**Ionisation energy, electron affinity and band gap of films with (11-20) faces**

The table below lists ionisation energy, electron affinity and band gap for 14 films with (11-20) faces. All values were calculated with PBEsol in VASP 6.6.1. We used structures previously relaxed at the PBE level.

| crystal | crystal structure | film | ionisation energy (eV) | electron affinity (eV) | band gap (eV) |
|---|---|---|---|---|---|
| ZnCdO2(11-20) | R3m | 6.9 Å | 5.8 | 4.919 | 0.878 |
| InN(11-20) | wurtzite | 7.2 Å | 5.4 | 4.909 | 0.516 |
| AlInSbAs(11-20) | R3m | 8.7 Å | 5.0 | 4.064 | 0.888 |
| Si6SnC(11-20) | R3m | 3.8 Å | 4.7 | 4.533 | 0.175 |
| Al2SbAs(11-20) | R3m | 12.7 Å | 5.0 | 4.290 | 0.691 |
| Al2AsP(11-20) | P3m1 | 11.9 Å | 5.5 | 3.957 | 1.546 |
| NaLiAl2S4(11-20) | P3m1 | 9.6 Å | 5.8 | 3.542 | 2.253 |
| ScAlN2(11-20) | P3m1 | 8.4 Å | 4.3 | 2.192 | 2.134 |
| BN(11-20) | wurtzite | 8.9 Å | 6.7 | 2.924 | 3.755 |
| SiGeSn2(11-20) | P3m1 | 8.6 Å, H-capped | 4.6 | 3.707 | 0.867 |
| Al2Ga3P5(11-20) | R3m | 3.9 Å | 5.8 | 3.813 | 1.983 |
| AlInP2(11-20) | R3m | 10.1 Å | 5.5 | 4.389 | 1.076 |
| Al2CS(11-20) | R3m | 6.9 Å | 4.9 | 3.812 | 1.077 |
| Si3Ge(11-20) | P3m1 | 3.9 Å, H-capped | 5.6 | 2.758 | 2.803 |

As a general tendency, the band gap is smaller in crystals whose electron affinity is larger. Compare Al2AsP(11-20) and SiGeSn2(11-20): the electron affinity is larger for Al2AsP(11-20) (3.957 eV against 3.707 eV), while the band gap of Al2AsP(11-20) is larger (1.546 eV against 0.867 eV). Another counterexample comes from ZnCdO2(11-20) and Si6SnC(11-20). Although ZnCdO2(11-20) shows the larger electron affinity of the two, at 4.919 eV against 4.533 eV, its band gap is larger, with 0.878 eV for ZnCdO2(11-20) and 0.175 eV for Si6SnC(11-20).